### Table of band gaps for crystals of space group C2/m

The table lists the band gaps of 8 crystals of space group C2/m, calculated with vdW-DF2 in SIESTA 5.4.2. Before the calculations, each structure was relaxed using PBE. The mean atomic mass was obtained from the formula and is not an output of the runs.

| crystal | mean atomic mass (u) | band gap (eV) |
|---|---|---|
| LiPS3 | 26.8 | 1.76 |
| ScInN2 | 46.9 | 1.44 |
| Zr2PtSnS8 | 62.7 | 0.53 |
| Sc5GaN6 | 31.5 | 0.41 |
| NaNiO2 | 28.4 | 0.22 |
| Sc8P3I3 | 59.5 | 0.00 |
| Sr2LaTaAs4 | 99.3 | 0.00 |
| TaReSi4 | 79.9 | 0.00 |

Crystals with a larger band gap mostly have a lower mean atomic mass. ScInN2 and NaNiO2 run counter to this tendency. The band gap of ScInN2 (1.44 eV) exceeds that of NaNiO2 (0.22 eV), whereas the mean atomic mass of ScInN2 (46.9 u) is higher than that of NaNiO2 (28.4 u).